Runs in the unnamed code with r2SCAN+rVV10 gave the density, mean nearest-neighbour distance and formation energy of the 16 crystals that contain silicon listed in the table. Unlike the other columns, the mean atomic mass followed directly from the formula.

| crystal | structure | mean atomic mass (u) | density (g/cm³) | mean nearest-neighbour distance (Å) | formation energy (eV/atom) |
|---|---|---|---|---|---|
| Ni2Pt2SiGe | Cm | 101 | 11.9 | 2.361 | -0.444 |
| Pd2SiGeS6 | Cm | 51 | 4.0 | 2.215 | -0.596 |
| Ni2SiGe | Pmc2_1 | 55 | 7.2 | 2.286 | -0.367 |
| Si6GeC5 | P3m1 | 25 | 3.4 | 1.924 | -0.100 |
| CdSiP2 | P3m1 | 51 | 3.9 | 2.290 | -0.034 |
| ZnSiN2 | P-6m2 | 30 | 4.4 | 1.801 | 0.291 |
| Nb2Si3C5 | Imm2 | 33 | 4.6 | 1.928 | 0.074 |
| CuPdSi3Ge | R3m | 54 | 5.7 | 2.427 | 0.049 |
| Ni3IrSi4 | R3 | 60 | 8.6 | 2.357 | -0.451 |
| Ni3RuSi4 | R3 | 49 | 7.1 | 2.352 | -0.514 |
| HfSiO4 | I4_1/amd | 45 | 7.0 | 1.703 | -3.510 |
| Mo2Si3C5 | Imm2 | 34 | 4.9 | 1.917 | 0.265 |
| HfSiGe | F222 | 93 | 9.3 | 2.662 | -0.476 |
| ZrSiGe4Sn2 | Pm | 81 | 5.0 | 2.538 | 0.183 |
| Y2HfSiO7 | Cm | 45 | 5.2 | 1.847 | -3.642 |
| SiGePb | C2/m | 103 | 6.4 | 2.492 | 0.238 |

The table showed a tendency for the density to be higher in crystals whose mean atomic mass was higher. Against this tendency, the density of ZrSiGe4Sn2 (5.0 g/cm³) was lower than that of Ni3RuSi4 (7.1 g/cm³), even though ZrSiGe4Sn2 had the higher mean atomic mass (81 u against 49 u). ZrSiGe4Sn2 had heavier atoms than Ni3RuSi4 and was still less dense. This followed entirely from the larger volume per atom, 26.865 Å³ compared with 11.454 Å³, since density is mean atomic mass over volume per atom. Of the crystals in the table, Ni2Pt2SiGe had the highest density (11.9 g/cm³) and Si6GeC5 the lowest density (3.4 g/cm³).